**Formation energy, density of states near the Fermi level and density of crystals of space group C2/m**

The table covers 13 crystals of space group C2/m. Their formation energy, density of states near the Fermi level and density were not measured but calculated, using r2SCAN as implemented in GPAW. The column of mean atomic mass was derived from the chemical formula alone and was not calculated.

| crystal | formation energy (eV/atom) | mean atomic mass (u) | DOS within 0.2 eV of the Fermi level (states/eV per atom) | density (g/cm³) |
|---|---|---|---|---|
| Hf2TaNbC4 | −0.96 | 84.86 | 0.281 | 12.0 |
| TaNbC2 | −0.72 | 74.47 | 0.341 | 11.1 |
| Hf4CdPt | −0.43 | 170.24 | 0.553 | 13.9 |
| MgHf4Pt | −0.35 | 155.56 | 0.615 | 12.7 |
| Na4PtRuSb4 | −0.34 | 87.52 | 0.350 | 5.7 |
| TaNbRe2 | −0.22 | 161.57 | 0.510 | 16.6 |
| W2MoSi4Ge2 | −0.21 | 80.14 | 0.085 | 9.5 |
| VW2Si4Ge2 | −0.20 | 75.14 | 0.300 | 9.1 |
| BaZrAl8 | −0.16 | 44.44 | 0.344 | 3.5 |
| HfNbRe2 | −0.16 | 160.95 | 0.499 | 16.0 |
| Ta2Mo3 | −0.10 | 129.95 | 0.534 | 13.1 |
| Zr2W3Si4 | −0.01 | 94.03 | 0.518 | 9.8 |
| Cr2Mo2C3 | 0.00 | 47.42 | 0.646 | 7.5 |

Of all entries, TaNbRe2 had the highest density, at 16.6 g/cm³, and BaZrAl8 the lowest, at 3.5 g/cm³. A higher density tended to go with a higher mean atomic mass in this table. Not every pair followed it. TaNbC2 had a higher density than Na4PtRuSb4 (11.1 g/cm³ against 5.7 g/cm³), but a mean atomic mass of 74.47 u, which was lower than the 87.52 u of Na4PtRuSb4. Na4PtRuSb4 is the less dense of the two although its atoms are heavier. The reason is that they take up more room, with a volume per atom of 25.3 Å³ against 11.2 Å³ for TaNbC2. Averaged over the 4 crystals that contain niobium, the density was 13.9 g/cm³. For the remaining crystals the mean was 9.4 g/cm³.